**Calculated lattice parameter a and density of crystals of space group F-43m**

The table gives lattice parameter a and density for 7 crystals of space group F-43m, calculated with PBE+SOC in VASP 6.6.1.

| crystal | a (Å) | density (g/cm³) |
|---|---|---|
| TaCuW2 | 6.31 | 16.164 |
| TaReW2 | 6.37 | 18.855 |
| TaW2Mo | 6.40 | 16.337 |
| TaNbW2 | 6.47 | 15.726 |
| Na2CdSi | 6.97 | 3.661 |
| Na2CdGe | 7.08 | 4.319 |
| Na2CdPb | 7.53 | 5.699 |

The smallest lattice parameter a is that of TaCuW2, 6.31 Å. The largest is that of Na2CdPb, 7.53 Å. A larger lattice parameter a tends to go with a lower density, though not in every case.

One exception: Na2CdPb has a larger lattice parameter a than Na2CdSi, 7.53 Å against 6.97 Å, but a higher density, 5.699 g/cm³ against 3.661 g/cm³. The 3 crystals that contain cadmium have a mean lattice parameter a of 7.19 Å. The others average 6.39 Å.